**Change in volume per atom and distance to the site's neighbours of point defects in crystals that contain germanium**

The table lists the change in volume per atom and distance to the site's neighbours of 17 point defects in crystals that contain germanium, calculated with GFN1-xTB in tblite 0.8.0.

| crystal | crystal structure | defect | change in volume (%) | mean distance to neighbours (Å) |
|---|---|---|---|---|
| Ge11Sn5 | P3m1 | 20% Bi | 4.24 | 3.0243 |
| Si2GeSn2 | Imm2 | 25% In | 3.56 | 2.7542 |
| Ge5Sn3 | P3m1 | Tl-doped, cell of 32 atoms | 1.37 | 2.7268 |
| Si3Ge4Sn | Amm2 | 6.25% Bi, −2.4% biaxial strain in the (010) plane | 1.76 | 2.6872 |
| SiGeSn2 | P-4m2 | As-doped, cell of 32 atoms | 0.44 | 2.6652 |
| Ge3Sn | P3m1 | 11.1% Sb | 0.10 | 2.6408 |
| SiGe | Cm | Mg-doped, cell of 24 atoms | 1.53 | 2.5722 |
| SiGe3 | Cm | 11.1% Ga | 1.68 | 2.5649 |
| Si4Ge3Sn3 | R3m | 8.33% P | -0.54 | 2.5098 |
| SiGe2Sn | Pm | Ga-doped, cell of 24 atoms | 0.96 | 2.5064 |
| Si5Ge6Sn | P-4m2 | 20% Al | 1.61 | 2.5053 |
| Si3Ge5 | Cm | 16.7% P | -0.55 | 2.4879 |
| Ge | diamond | Si-doped, cell of 32 atoms | -0.34 | 2.4847 |
| Ti4GeC3 | P-43m | As-doped, cell of 32 atoms | -2.03 | 2.4415 |
| Si3Ge3SnC | Pmm2 | P-doped, cell of 32 atoms | 2.07 | 2.4062 |
| Si3Ge5Sn2 | R3m | 5% C | -3.48 | 2.1195 |
| Ge3C | Cm | 11.1% Al | -0.71 | 2.1147 |

Ge11Sn5 with 20% Bi tops the table in distance to the site's neighbours with 3.0243 Å. Ge3C with 11.1% Al sits at the bottom with 2.1147 Å. Crystals with a larger change in volume per atom mostly have a larger distance to the site's neighbours as well. The trend fails for P-doped Si3Ge3SnC against Ge3Sn with 11.1% Sb: P-doped Si3Ge3SnC leads in change in volume per atom (2.07 % against 0.10 %), but its distance to the site's neighbours is smaller (2.4062 Å against 2.6408 Å).